## Crystals that contain oxygen: formation energy and mean nearest-neighbour distance

Here we list formation energy and mean nearest-neighbour distance for 16 crystals that contain oxygen. The calculations used PW91 and were run in SIESTA. The mean atomic mass is not a calculated result. It follows from the formula.

| crystal | structure | formation energy (eV/atom) | mean atomic mass (u) | mean nearest-neighbour distance (Å) |
|---|---|---|---|---|
| Lu2O3 | Ia-3 | -3.6604 | 79.6 | 2.215 |
| LiInO | P4/mmm | -1.2267 | 45.9 | 2.193 |
| ZrSnPb2O6 | R3m | -2.0599 | 72.0 | 2.155 |
| Ba2YTi3O8 | P4/mmm | -3.1893 | 45.4 | 2.138 |
| Zr3HfO8 | P-4m2 | -3.5483 | 48.3 | 2.082 |
| HfTiPb2O6 | Amm2 | -2.6043 | 73.7 | 2.062 |
| ZrAl2PbO6 | P4/mmm | -2.7087 | 44.8 | 2.007 |
| TaInO4 | P2/c | -2.3880 | 60.0 | 1.982 |
| NaLiNb2O6 | R3 | -2.7078 | 31.2 | 1.974 |
| YTi2CuO6 | Pmn2_1 | -2.8487 | 34.4 | 1.930 |
| WMoO6 | Fm-3m | -2.0612 | 47.0 | 1.914 |
| Ti2N2O | Cmc2_1 | -2.0539 | 27.9 | 1.859 |
| TaVO5 | Pm | -2.5874 | 44.6 | 1.826 |
| Li4H3ClO3 | P2_1/m | -1.7513 | 10.4 | 1.477 |
| CO2 | P3_221 | -0.7615 | 14.7 | 1.411 |
| CO2 | P6_422 | -0.6024 | 14.7 | 1.407 |

The largest mean nearest-neighbour distance belongs to Lu2O3 (2.215 Å). The smallest mean nearest-neighbour distance belongs to CO2 (P6_422) (1.407 Å). As a rule of thumb, a larger mean nearest-neighbour distance comes with a higher mean atomic mass in this table. Some crystals do not follow it. The trend does not hold for LiInO and HfTiPb2O6. Mean nearest-neighbour distance: 2.193 Å for LiInO, 2.062 Å for HfTiPb2O6. Mean atomic mass: 45.9 u for LiInO, 73.7 u for HfTiPb2O6. So LiInO has the larger mean nearest-neighbour distance, but its mean atomic mass is lower. Ba2YTi3O8 and TaInO4 are another exception. Ba2YTi3O8 has the larger mean nearest-neighbour distance (2.138 Å against 1.982 Å), but its mean atomic mass is lower: 45.4 u against 60.0 u.